The mean nearest-neighbour distance, minimum direct gap and formation energy of some crystals that contain thallium

We calculated the mean nearest-neighbour distance, minimum direct gap and formation energy of 12 crystals that contain thallium with r2SCAN. The calculations were run in VASP. The results are in the table. The mean atomic mass is fixed by the formula. The calculations do not change it.

| crystal | mean nearest-neighbour distance (Å) | minimum direct gap (eV) | formation energy (eV/atom) | mean atomic mass (u) |
|---|---|---|---|---|
| Y2GaTlO6 (R3) | 2.0796 | 2.13 | -2.61 | 54.8 |
| Tl6SiGeF14 (Cmmm) | 2.1436 | 3.92 | -2.52 | 72.4 |
| Li2TlSb (Heusler) | 3.0463 | 0.54 | -0.49 | 85.0 |
| KTlO (C2/m) | 2.4524 | 2.07 | -1.13 | 86.5 |
| Y2Tl2S3O (Pm) | 2.6219 | 2.17 | -1.96 | 87.3 |
| AlInTl2Se4 (I-42m) | 2.6734 | 1.05 | -0.78 | 108.3 |
| Sr2TlAsI2 (P-6m2) | 3.3245 | 0.70 | -1.37 | 118.1 |
| KTlI2 (P-3m1) | 3.5439 | 3.42 | -1.33 | 124.3 |
| LaTlSe2 (R-3m) | 3.1111 | 2.61 | -1.68 | 125.3 |
| Tl2SnI6 (Fm-3m) | 3.1240 | 0.15 | -0.68 | 143.2 |
| MgTlBi (P4/nmm) | 3.1185 | 0.99 | -0.21 | 145.9 |
| Tl4PbTe3 (I4/mcm) | 3.2243 | 0.46 | -0.41 | 175.9 |

In most cases, a higher mean atomic mass goes with a larger mean nearest-neighbour distance. There may be exceptions. Compare MgTlBi with Sr2TlAsI2. The mean atomic mass is higher for MgTlBi (145.9 u) than for Sr2TlAsI2 (118.1 u). But the mean nearest-neighbour distance of MgTlBi (3.1185 Å) is smaller than that of Sr2TlAsI2 (3.3245 Å). Of all the crystals, KTlI2 has the largest mean nearest-neighbour distance (3.5439 Å). Y2GaTlO6 has the smallest mean nearest-neighbour distance (2.0796 Å).